# The maximum zone-centre phonon frequency without LO shift, density and formation energy of crystals that contain rubidium

Using MACE 0.3.16 and MACE-MPA-0+D3(BJ), I worked out the maximum zone-centre phonon frequency without LO shift, density and formation energy of 13 crystals that contain rubidium. The results are gathered in the table. Unlike the other values, the mean atomic mass comes straight from the chemical formula.

| crystal | max. phonon at Γ, no LO shift (cm⁻¹) | density (g/cm³) | mean atomic mass (u) | formation energy (eV/atom) |
|---|---|---|---|---|
| RbScH4 (I-4m2) | 1346 | 2.37 | 22 | -0.261 |
| RbCuH2O2 (C2) | 3542 | 3.17 | 31 | -1.077 |
| RbK5I6 (C2/m) | 128 | 3.29 | 87 | -1.777 |
| RbNaSeO4 (P-3m1) | 889 | 3.65 | 36 | -1.555 |
| Cs2RbI3 (I4/mmm) | 78 | 3.80 | 122 | -1.802 |
| RbLiNb2O6 (R3) | 758 | 3.86 | 37 | -2.581 |
| RbPbI3 (cubic perovskite) | 78 | 4.47 | 135 | -1.215 |
| RbTiCuN2 (P-4m2) | 495 | 4.53 | 45 | -0.548 |
| CsRbPb2I6 (P4/mmm) | 130 | 4.61 | 139 | -1.252 |
| Rb3AuO2 (R-3c) | 487 | 5.38 | 81 | -1.098 |
| RbZr2InO6 (I-42m) | 744 | 5.78 | 48 | -2.699 |
| RbLiTaNbO6 (R3m) | 896 | 5.84 | 46 | -2.669 |
| RbZr2BiO6 (P4/mmm) | 787 | 6.55 | 57 | -2.678 |

The maximum zone-centre phonon frequency without LO shift barely separates RbK5I6 (128 cm⁻¹) from CsRbPb2I6 (130 cm⁻¹). The mean atomic mass does, at 87 u against 139 u. The maximum zone-centre phonon frequency without LO shift and the mean atomic mass largely move against each other: the higher the one, the lower the other, as a rule. RbZr2BiO6 and RbTiCuN2 break the pattern. With 787 cm⁻¹, RbZr2BiO6 has the higher maximum zone-centre phonon frequency without LO shift (against 495 cm⁻¹ for RbTiCuN2), while its mean atomic mass of 57 u is higher than the 45 u of RbTiCuN2. The 4 crystals that contain iodine have a mean maximum zone-centre phonon frequency without LO shift of 104 cm⁻¹, the others one of 1105 cm⁻¹.